The following values of Fermi velocity, mean nearest-neighbour distance and density for 7 crystals that contain gold are calculated, not measured. The calculations used LDA as implemented in VASP.

```
crystal	structure	mean Fermi velocity (×10⁵ m/s)	mean nearest-neighbour distance (Å)	density (g/cm³)
Ag2Au	CdI2 type	13.2	2.822	14.070
Ag3Au	Pmm2	11.4	2.812	13.341
CuAgAuSn	F-43m	11.2	2.783	12.189
Ag3Au	Cu3Au type	10.8	2.838	13.371
LiZnAuSn	F-43m	10.7	2.788	9.660
AuHgPd2	Heusler	8.1	2.750	15.822
Ni3Au	Cu3Au type	2.2	2.550	13.202
```

The mean nearest-neighbour distance is largest for Ag3Au (Cu3Au type), at 2.838 Å, and smallest for Ni3Au, at 2.550 Å. There is a broad tendency for the mean nearest-neighbour distance and the Fermi velocity to rise together, with some exceptions. Ag3Au (Cu3Au type) and Ag3Au (Pmm2) run against this trend. The mean nearest-neighbour distance of Ag3Au (Cu3Au type) is larger (2.838 Å versus 2.812 Å), while its Fermi velocity is lower (10.8 ×10⁵ m/s versus 11.4 ×10⁵ m/s).